Calculated minimum direct gap and surface energy for films that contain phosphorus

We calculated the minimum direct gap and surface energy of 18 films that contain phosphorus with r2SCAN in the unnamed code. The table gives the values.

| crystal | crystal structure | film | minimum direct gap (eV) | surface energy (J/m²) |
|---|---|---|---|---|
| Al5As3P2(11-20) | R3m | 6.0 Å | 0.676 | 1.0 |
| Al3As2P(11-20) | P3m1 | 6.0 Å | 0.766 | 1.0 |
| Al2Ga2AsP3(010) | Cm | 9.8 Å | 1.563 | 0.9 |
| BeCdSn2P4(100) | I-4 | 8.5 Å | 1.120 | 0.9 |
| SrCaZn4P4(010) | C2/m | 6.0 Å | 1.215 | 0.8 |
| Sc2BiP(11-20) | P6_3/mmc | 3.8 Å | 0.892 | 0.8 |
| Ga3As2P(100) | I-4m2 | 6.0 Å | 1.058 | 0.8 |
| In5AsP3N(010) | Imm2 | 8.2 Å | 0.577 | 0.7 |
| AlGaIn2P4(11-20) | P3m1 | 10.1 Å | 1.952 | 0.7 |
| In5AsP4(11-20) | R3m | 8.5 Å | 1.518 | 0.7 |
| In4AsP3(11-20) | P3m1 | 8.4 Å | 1.738 | 0.6 |
| GaIn3P4(010) | Cm | 4.1 Å | 2.350 | 0.6 |
| NaSnP(11-20) | P6_3mc | 5.9 Å | 1.295 | 0.6 |
| GaIn4P5(11-20) | R3m | 4.1 Å | 2.331 | 0.6 |
| AlGaPN(11-20) | R3m | 6.9 Å | 1.062 | 0.5 |
| In2PN(11-20) | P3m1 | 9.7 Å | 0.497 | 0.5 |
| Cd2PCl(11-20) | R3m | 10.8 Å | 1.177 | 0.2 |
| Cs4CdAsP(11-20) | R3m | 15.5 Å | 0.765 | 0.2 |

Comparing the surface energy with the minimum direct gap gave no clear pattern for the crystals in the table. A mean minimum direct gap of 1.719 eV was found for the 6 crystals that contain gallium, and one of 1.020 eV for all others. The minimum direct gap ranged from 0.497 eV for In2PN(11-20) to 2.350 eV for GaIn3P4(010), so these two crystals had the smallest and the largest minimum direct gap in the set.